Calculated formation energy, mean nearest-neighbour distance and density for crystals that contain iridium

This page collects calculated formation energy, mean nearest-neighbour distance and density for 14 crystals that contain iridium. The calculations used PET-OMat-S in UPET.

| crystal | formation energy (eV/atom) | mean nearest-neighbour distance (Å) | density (g/cm³) |
|---|---|---|---|
| IrRu (P4/mmm) | -0.023 | 2.712 | 17.2 |
| Co2NiPt4Ir (P4/mmm) | 0.094 | 2.645 | 17.0 |
| IrRu (Cmmm) | 0.427 | 2.688 | 16.6 |
| CoIrW2Mo4 (Pm) | 0.007 | 2.514 | 13.7 |
| PtIrSi2 (P4/mmm) | -0.237 | 2.636 | 13.1 |
| Th2LaCd3Ir3 (Amm2) | -0.600 | 2.903 | 12.2 |
| CeGa2Ir2 (I4/mmm) | -0.662 | 2.645 | 11.9 |
| NbIrSi (Pnma) | -0.854 | 2.508 | 11.5 |
| NiPd3Ir4Si5Ge3 (Pm) | -0.524 | 2.432 | 10.4 |
| Zr2Ir (I4/mcm) | -0.697 | 2.817 | 10.1 |
| Co2PtIrSi4 (Pm) | -0.606 | 2.322 | 9.6 |
| Ni3IrSi2Ge2 (Pm) | -0.417 | 2.356 | 8.7 |
| NiIr2Si6 (Immm) | -0.457 | 2.392 | 7.6 |
| Co3IrSi8 (C2/m) | -0.441 | 2.334 | 6.0 |

Crystals with a higher density mostly have a larger mean nearest-neighbour distance as well. CoIrW2Mo4 and Zr2Ir go against this tendency. CoIrW2Mo4 has the higher density (13.7 g/cm³ against 10.1 g/cm³), but its mean nearest-neighbour distance is smaller (2.514 Å against 2.817 Å).

Not every crystal here is known to be makeable. Calculations like these cannot settle that. Some exist only on paper.